### Crystals that contain vanadium: maximum atomic spin moment and band gap on the k-point mesh

Using VASP 6.6.1 with r2SCAN, we computed the maximum atomic spin moment and band gap on the k-point mesh of 11 crystals that contain vanadium. The table gives the values. The crystal structures had been relaxed with PBE+U before these calculations. A gap below 0.1 eV counts as zero.

```json
[
  {"crystal": "VAg8O6", "structure": "P6_3cm", "max. spin moment of an atom (μB)": 0.00, "gap on the k-point mesh (eV)": 0.0},
  {"crystal": "RbTiV2O7", "structure": "P2/c", "max. spin moment of an atom (μB)": 0.53, "gap on the k-point mesh (eV)": 0.0},
  {"crystal": "NbV3O8", "structure": "Cm", "max. spin moment of an atom (μB)": 1.68, "gap on the k-point mesh (eV)": 0.0},
  {"crystal": "BaVFeF7", "structure": "C2", "max. spin moment of an atom (μB)": 3.78, "gap on the k-point mesh (eV)": 0.1},
  {"crystal": "K2NbVO6", "structure": "P4/mmm", "max. spin moment of an atom (μB)": 0.00, "gap on the k-point mesh (eV)": 0.2},
  {"crystal": "V2FeCoO6", "structure": "P-1", "max. spin moment of an atom (μB)": 3.75, "gap on the k-point mesh (eV)": 0.2},
  {"crystal": "V3BiO6", "structure": "Cc", "max. spin moment of an atom (μB)": 1.82, "gap on the k-point mesh (eV)": 0.4},
  {"crystal": "Li2V3SnO8", "structure": "Cc", "max. spin moment of an atom (μB)": 1.72, "gap on the k-point mesh (eV)": 0.4},
  {"crystal": "Ba2VWO6", "structure": "Fm-3m", "max. spin moment of an atom (μB)": 2.35, "gap on the k-point mesh (eV)": 0.4},
  {"crystal": "LiVSiO5", "structure": "P2_1/m", "max. spin moment of an atom (μB)": 0.00, "gap on the k-point mesh (eV)": 2.0},
  {"crystal": "Rb3YV2O8", "structure": "P-3m1", "max. spin moment of an atom (μB)": 0.00, "gap on the k-point mesh (eV)": 3.5}
]
```

Across the table, the maximum atomic spin moment gave no clear indication of the band gap on the k-point mesh.